Calculations with PBE+D3(BJ) in VASP 6.6.1 gave formation energy and mean nearest-neighbour distance for 8 crystals that contain selenium. The table collects the results.

| crystal | structure | formation energy (eV/atom) | mean nearest-neighbour distance (Å) |
|---|---|---|---|
| Mo2SeS3 | C2/m | -0.92 | 2.419 |
| TaMoSe2S2 | Cm | -0.91 | 2.464 |
| ScSbTe2Se | P2_1/m | -0.79 | 2.776 |
| K2Ga2SeS3 | P3m1 | -0.76 | 2.449 |
| WMo3Se8 | Imm2 | -0.65 | 2.529 |
| Ga2Tl2Se3S | P3m1 | -0.33 | 2.575 |
| AlSbTe2Se | R3m | -0.32 | 2.812 |
| W2Sn2Se7S | P3m1 | -0.26 | 2.622 |

In most pairs of crystals, the one with the higher formation energy also has the larger mean nearest-neighbour distance. One exception is WMo3Se8. Its formation energy of -0.65 eV/atom exceeds the -0.79 eV/atom of ScSbTe2Se. Its mean nearest-neighbour distance, 2.529 Å, is nevertheless smaller than the 2.776 Å of ScSbTe2Se. The mean formation energy is -0.83 eV/atom for crystals that contain molybdenum. There are 3 of them. The remaining crystals average -0.49 eV/atom.